For 7 films that contain indium, I ran WC calculations in Quantum ESPRESSO and collected the ionisation energy, band gap and electron affinity in the table below. All geometries come from an earlier relaxation with PBE.

```
crystal,crystal structure,film,ionisation energy (eV),band gap (eV),electron affinity (eV)
InN(110),zinc blende,14.3 Å,5.22,0.27,4.943
InSb(10-10),wurtzite,16.2 Å,4.54,0.24,4.292
In2Rh4S9(0001),–,"8 Å, In at the surface",5.34,0.97,4.369
InP(110),zinc blende,12.6 Å,5.17,0.92,4.255
In2AsP(100),Pmn2_1,6.4 Å,5.07,0.58,4.498
GaInSb2(11-20),R3m,9.1 Å,4.62,0.60,4.021
NaInO2(10-10),R-3m,5.7 Å,5.76,0.70,5.059
```

The extremes of the electron affinity are NaInO2(10-10) at 5.059 eV and GaInSb2(11-20) at 4.021 eV. There is a tendency for the ionisation energy to be higher where the electron affinity is larger. An exception to this is InN(110) compared with In2Rh4S9(0001). Its electron affinity is larger (4.943 eV against 4.369 eV), and still its ionisation energy (5.22 eV) is lower than that of In2Rh4S9(0001) (5.34 eV).